### A table of gap between filled and empty levels and maximum atomic spin moment for point defects in crystals that contain oxygen

Here are the gap between filled and empty levels and maximum atomic spin moment I calculated for 7 point defects in crystals that contain oxygen, using PBEsol as implemented in GPAW 26.7.0.

| crystal | crystal structure | defect | gap between filled and empty levels (eV) | max. spin moment of an atom (μB) |
|---|---|---|---|---|
| CsAlO2 | Fd-3m | Zn-doped, cell of 32 atoms | 0.000 | 0.08 |
| SrCaTi2O6 | I-42m | Ti vacancy, cell of 39 atoms | 0.000 | 0.26 |
| TiO2 | I4_1/amd | Ti vacancy, +2.4% biaxial strain in the (001) plane, cell of 23 atoms | 0.048 | 0.37 |
| HfO2 | P4_2/nmc | Hf vacancy, cell of 23 atoms | 0.140 | 0.40 |
| NaRhO2 | R-3m | 14.3% Ni | 0.000 | 1.32 |
| CrBO3 | R-3c | Cr-on-B antisite, cell of 40 atoms | 0.494 | 2.74 |
| InFe3O6 | R3 | Fe vacancy (site 2 of 3), cell of 39 atoms | 0.236 | 3.73 |

The gap between filled and empty levels follows the maximum atomic spin moment fairly well, in the sense that crystals whose maximum atomic spin moment is larger mostly have a larger gap between filled and empty levels too. An example that does not follow the pattern is NaRhO2 with 14.3% Ni, whose maximum atomic spin moment of 1.32 μB exceeds the 0.37 μB of the Ti vacancy in TiO2, while the gap between filled and empty levels of NaRhO2 with 14.3% Ni (0.000 eV) is smaller than that of the Ti vacancy in TiO2 (0.048 eV).